# Calculated minimum optical phonon frequency, estimated Vickers hardness and elastic constant C12 of crystals that contain arsenic

For 16 crystals that contain arsenic, the minimum optical phonon frequency, estimated Vickers hardness and elastic constant C12 were calculated with PET-OMat-S in UPET 0.3.1 and are given in the table.

| crystal | min. optical phonon at Γ (cm⁻¹) | estimated Vickers hardness (GPa) | C12 (GPa) |
|---|---|---|---|
| AlGa2AsP2 (I-4m2) | 82 | 6.75 | 26 |
| Al4SbAs3 (P-43m) | 80 | 5.39 | 46 |
| Al4Sb3As (P-43m) | 67 | 4.58 | 38 |
| Al2InAs2P (I-4m2) | 64 | 5.29 | 27 |
| Al2InAs2N (I-4m2) | 57 | 5.41 | 52 |
| Al2GaSbAs2 (P3m1) | 49 | 4.95 | 33 |
| Al3Ga2As4P (R3m) | 48 | 6.16 | 40 |
| Al4Sb3As (P3m1) | 42 | 4.44 | 35 |
| Al8SbAs2P5 (R3m) | 39 | 6.10 | 45 |
| Al6Sb3As2P (P3m1) | 36 | 4.87 | 35 |
| AlIn3Sb3As (R3m) | 36 | 3.29 | 35 |
| Ga3InSb2As2 (P3m1) | 35 | 4.24 | 34 |
| Ga3InBAs5 (R3m) | 35 | 5.29 | 39 |
| GaIn6As6P (R3m) | 26 | 4.08 | 32 |
| AlIn5Sb3As3 (P3m1) | 23 | 3.08 | 29 |
| AlIn6Sb5As2 (R3m) | 19 | 2.95 | 29 |

The highest estimated Vickers hardness in the table belongs to AlGa2AsP2 (6.75 GPa), the lowest to AlIn6Sb5As2 (2.95 GPa). Where the estimated Vickers hardness is higher, the minimum optical phonon frequency is mostly higher too. Al8SbAs2P5 and Al4Sb3As (P-43m) do not fit. The estimated Vickers hardness is higher for Al8SbAs2P5 (6.10 GPa against 4.58 GPa), while the minimum optical phonon frequency of Al8SbAs2P5 is lower (39 cm⁻¹ against 67 cm⁻¹). Ga3InBAs5 has a higher estimated Vickers hardness than Al4Sb3As (P3m1) (5.29 GPa against 4.44 GPa), yet a lower minimum optical phonon frequency (35 cm⁻¹ against 42 cm⁻¹). This pair is a further exception. Nearly equal estimated Vickers hardness does not mean nearly equal minimum optical phonon frequency. For Al4SbAs3 and Ga3InBAs5 the estimated Vickers hardness is 5.39 GPa and 5.29 GPa, the minimum optical phonon frequency 80 cm⁻¹ and 35 cm⁻¹. For the 8 crystals that contain indium, the mean estimated Vickers hardness is 4.20 GPa, against 5.41 GPa for the others.